### On the density of states near the Fermi level and work function of films with (0001) faces

The following table gives the calculated density of states near the Fermi level and work function of 8 films with (0001) faces. The calculations were carried out with PBEsol in CP2K 2026.2. The crystal structures had been relaxed beforehand with r2SCAN.

| crystal | crystal structure | film | DOS within 0.2 eV of the Fermi level (states/eV per atom) | work function (eV) |
|---|---|---|---|---|
| BaMo3Te3(0001) | P6_3/m | 11.4 Å | 0.58 | 3.343 |
| LiZn3(0001) | P6_3/mmc | 4.3 Å | 0.39 | 3.999 |
| ScCd3(0001) | P6_3/mmc | 4.8 Å | 1.23 | 4.051 |
| NbSi2(0001) | P6_222 | 8.8 Å | 0.77 | 4.247 |
| TaGe2(0001) | P6_222 | 9.0 Å | 0.78 | 4.410 |
| Cu3Ge(0001) | P6_3/mmc | 12.5 Å | 0.30 | 4.919 |
| AgAu2(0001) | CdI2 type | 21.1 Å | 0.29 | 5.260 |
| Pd2Pt7(0001) | P-31m | 6.8 Å | 2.47 | 5.979 |

When the entries are compared, no systematic connection is found between the work function and the density of states near the Fermi level.